### A comparison of longitudinal speed of sound, maximum zone-centre phonon frequency without LO shift and elastic constant C12 among crystals with the cubic Laves structure that contain platinum

The table below lists the longitudinal speed of sound, maximum zone-centre phonon frequency without LO shift and elastic constant C12 of 9 crystals with the cubic Laves structure that contain platinum, calculated with PET-OMAD-S in UPET.

| crystal | longitudinal speed of sound (km/s) | max. phonon at Γ, no LO shift (cm⁻¹) | C12 (GPa) |
|---|---|---|---|
| LiPt2 | 4.457 | 283.3 | 119.3 |
| CdPt2 | 3.895 | 264.2 | 165.2 |
| Cu2Pt | 4.459 | 393.6 | 171.3 |
| ScPt2 | 4.646 | 273.7 | 145.7 |
| NaPt2 | 4.247 | 250.5 | 99.3 |
| InPt2 | 3.650 | 253.0 | 154.2 |
| MgPt2 | 4.475 | 277.0 | 138.8 |
| LaPt2 | 3.833 | 196.5 | 115.8 |
| BaPt2 | 3.490 | 168.5 | 89.4 |

On the whole, the higher the maximum zone-centre phonon frequency without LO shift, the higher the elastic constant C12. The rule does not hold for every pair. Although LiPt2 has the higher maximum zone-centre phonon frequency without LO shift (283.3 cm⁻¹, compared with 264.2 cm⁻¹ for CdPt2), its elastic constant C12 of 119.3 GPa is lower than the 165.2 GPa of CdPt2. The same kind of exception appears for MgPt2 and InPt2. With 277.0 cm⁻¹, MgPt2 has a higher maximum zone-centre phonon frequency without LO shift than InPt2, which has 253.0 cm⁻¹. Even so, the elastic constant C12 of MgPt2 (138.8 GPa) is lower than that of InPt2 (154.2 GPa). The elastic constant C12 ranges from 89.4 GPa for BaPt2 to 171.3 GPa for Cu2Pt.